Density, Fermi velocity and volume per atom of crystals of space group R-3m: calculated values

The table lists the density, Fermi velocity and volume per atom of 11 crystals of space group R-3m. I calculated all values with r2SCAN+D3(BJ) in GPAW.

```
crystal  density (g/cm³)  mean Fermi velocity (×10⁵ m/s)  volume per atom (Å³)
Ba2P                3.36                            3.80                  50.3
Ba2N                4.53                            3.14                  35.3
Ca2P                1.80                            3.52                  34.2
Ca2N                2.21                            5.09                  23.6
GeSe2               5.49                            3.18                  23.2
NbS2                4.41                            4.43                  19.7
TaS2                6.89                            5.26                  19.7
CuS2                4.42                            5.50                  16.0
P                   3.31                            6.67                  15.5
Mo2N                9.63                            4.10                  11.8
CuO2                5.45                            2.25                   9.7
```

Across the table, the Fermi velocity and the volume per atom vary without a clear pattern between them. At the top of the Fermi velocity range is P with 6.67 ×10⁵ m/s, and at the bottom is CuO2 with 2.25 ×10⁵ m/s.